This file holds mean nearest-neighbour distance, effective electron mass and formation energy for 11 crystals of three elements. The values come from r2SCAN+D3(BJ) calculations run in VASP. Unlike the other values, the mean atomic mass does not come from the calculations. It is fixed by the formula.

| crystal | structure | mean nearest-neighbour distance (Å) | electron mass (mₑ) | formation energy (eV/atom) | mean atomic mass (u) |
|---|---|---|---|---|---|
| ZnSnO3 | R32 | 2.026 | 0.222 | -1.7860 | 46 |
| MgSn3O4 | Pmm2 | 2.094 | 0.406 | -1.6944 | 56 |
| TiBr2Cl2 | C2 | 2.333 | 4.425 | -1.7058 | 56 |
| SrCaH4 | P4/mmm | 2.403 | 0.530 | -0.6525 | 22 |
| Ga7InSe8 | P3m1 | 2.469 | 0.141 | -0.6660 | 77 |
| Ga2InSe3 | Cm | 2.498 | 0.134 | -0.6539 | 82 |
| WAsBr | P6_3mc | 2.566 | 0.508 | -0.0995 | 113 |
| In4SeS3 | P1 | 2.569 | 0.304 | -0.7159 | 79 |
| Ga5InTe6 | Cm | 2.574 | 0.251 | -0.4136 | 102 |
| In3Se2S | Cm | 2.593 | 0.139 | -0.6874 | 89 |
| WTeSe | P6_3mc | 2.601 | 0.471 | -0.3230 | 130 |

The mean nearest-neighbour distance does not follow the effective electron mass in any clear way in these data. The largest effective electron mass belongs to TiBr2Cl2 (4.425 mₑ). The smallest effective electron mass belongs to Ga2InSe3 (0.134 mₑ).